**Computed values for cadmium-doped crystals: distance to the site's neighbours, substitution energy and change in volume per atom**

Calculations with PET-OMat-S in UPET 0.3.1 give the distance to the site's neighbours, substitution energy and change in volume per atom for each of the 9 cadmium-doped crystals in the table.

```json
[
  {"crystal": "Mg3Sc2Ru", "crystal structure": "P4/mmm", "defect": "Cd-doped, cell of 54 atoms", "mean distance to neighbours (Å)": 3.1530, "substitution energy (eV)": -0.299, "change in volume (%)": -0.3},
  {"crystal": "MgIn2", "crystal structure": "I4/mmm", "defect": "Cd-doped, cell of 27 atoms", "mean distance to neighbours (Å)": 3.2503, "substitution energy (eV)": 0.193, "change in volume (%)": 0.7},
  {"crystal": "ZnAl4Cu", "crystal structure": "I422", "defect": "Cd-doped, cell of 24 atoms", "mean distance to neighbours (Å)": 2.7699, "substitution energy (eV)": 1.462, "change in volume (%)": 4.5},
  {"crystal": "SiC", "crystal structure": "P6_3mc", "defect": "Cd-doped, cell of 48 atoms", "mean distance to neighbours (Å)": 2.1739, "substitution energy (eV)": 5.593, "change in volume (%)": 2.1},
  {"crystal": "Ga2InAs2P", "crystal structure": "P3m1", "defect": "Cd-doped, cell of 24 atoms", "mean distance to neighbours (Å)": 2.5951, "substitution energy (eV)": 0.574, "change in volume (%)": 1.4},
  {"crystal": "Ga2AsP", "crystal structure": "P3m1", "defect": "Cd-doped, cell of 36 atoms", "mean distance to neighbours (Å)": 2.5922, "substitution energy (eV)": 1.024, "change in volume (%)": 1.1},
  {"crystal": "GaPt5P", "crystal structure": "P4/mmm", "defect": "Cd-doped, cell of 28 atoms", "mean distance to neighbours (Å)": 2.8731, "substitution energy (eV)": 0.679, "change in volume (%)": 1.1},
  {"crystal": "GaInTe2", "crystal structure": "I4/mcm", "defect": "Cd-doped, cell of 32 atoms", "mean distance to neighbours (Å)": 2.8700, "substitution energy (eV)": 0.270, "change in volume (%)": -0.2},
  {"crystal": "NbN", "crystal structure": "WC type", "defect": "Cd-doped, cell of 36 atoms", "mean distance to neighbours (Å)": 2.3738, "substitution energy (eV)": 4.361, "change in volume (%)": 1.0}
]
```

On the whole, the distance to the site's neighbours and the substitution energy move in opposite directions: where the distance to the site's neighbours is larger, the substitution energy is mostly lower. The trend does not hold for Cd-doped MgIn2 and Cd-doped Mg3Sc2Ru. Although Cd-doped MgIn2 has the larger distance to the site's neighbours, 3.2503 Å compared with 3.1530 Å, its substitution energy of 0.193 eV is higher than that of Cd-doped Mg3Sc2Ru, -0.299 eV. The highest substitution energy belongs to Cd-doped SiC, at 5.593 eV. The lowest substitution energy belongs to Cd-doped Mg3Sc2Ru, at -0.299 eV. Among the crystals, 3 contain indium. Their mean substitution energy is 0.346 eV, while the other crystals have a mean of 2.137 eV.